The values in the table were not taken from experiment but calculated with MACE-MPA-0 in MACE: they gave the Debye temperature, shear modulus and density of 19 crystals that contain oxygen. We obtained the mean atomic mass from the formula of each crystal, not from the calculations.

```
crystal             elastic Debye temperature (K)  mean atomic mass (u)  shear modulus (GPa)  density (g/cm³)
Sr4Bi2O (I4/mmm)                            218.8                112.06                 25.8            5.811
LiAgBi2O6 (R3)                              276.3                 62.88                 29.9            7.696
HfTiPb2O6 (Fm-3m)                           304.5                 73.68                 42.2            9.116
Ta2PbO6 (R3)                                342.2                 73.90                 54.9            8.740
HfNbO4 (I-4m2)                              346.1                 55.90                 41.2            6.740
In4SiO8 (C2/m)                              365.7                 47.34                 39.6            5.761
Hf2TiO6 (Immm)                              402.3                 55.65                 60.5            8.880
TiGeN2O (Cc)                                404.4                 32.90                 32.4            3.443
Ca2GeO4 (P2_1/c)                            426.3                 30.97                 34.4            3.446
RbScHf2O6 (P4/mmm)                          447.9                 58.34                 71.5            6.373
Li2ZnO2 (P2_1/c)                            467.6                 22.25                 32.9            3.359
Sr2OsGeO6 (Fm-3m)                           472.2                 53.41                 77.8            7.249
MgZr2O5 (Cmcm)                              490.3                 35.84                 53.4            4.236
TiCdH2O4 (Pm)                               492.6                 28.29                 48.0            4.701
TaNbP2O10 (P4mm)                            507.1                 35.41                 59.6            4.703
BaSrHfTiO6 (F-43m)                          529.1                 54.73                 97.5            6.691
MgSc2Al2CdO8 (Pm)                           534.2                 29.18                 54.6            4.173
KNaTaNbO6 (Pmmm)                            602.9                 43.19                101.4            5.525
ScCrO3 (R32)                                665.8                 28.99                 86.2            4.320
```

- On the whole, the Debye temperature was higher where the shear modulus was higher.
- This did not hold for Ta2PbO6 and Li2ZnO2. Although the shear modulus was higher for Ta2PbO6 (54.9 GPa) than for Li2ZnO2 (32.9 GPa), the Debye temperature of Ta2PbO6 (342.2 K) was lower than that of Li2ZnO2 (467.6 K).
- The comparison of HfTiPb2O6 and TiGeN2O gave a further exception. For HfTiPb2O6 the shear modulus came out higher, at 42.2 GPa against 32.4 GPa, and the Debye temperature came out lower, at 304.5 K against 404.4 K.
- The highest shear modulus in the table belonged to KNaTaNbO6, at 101.4 GPa, while Sr4Bi2O had the lowest shear modulus, at 25.8 GPa.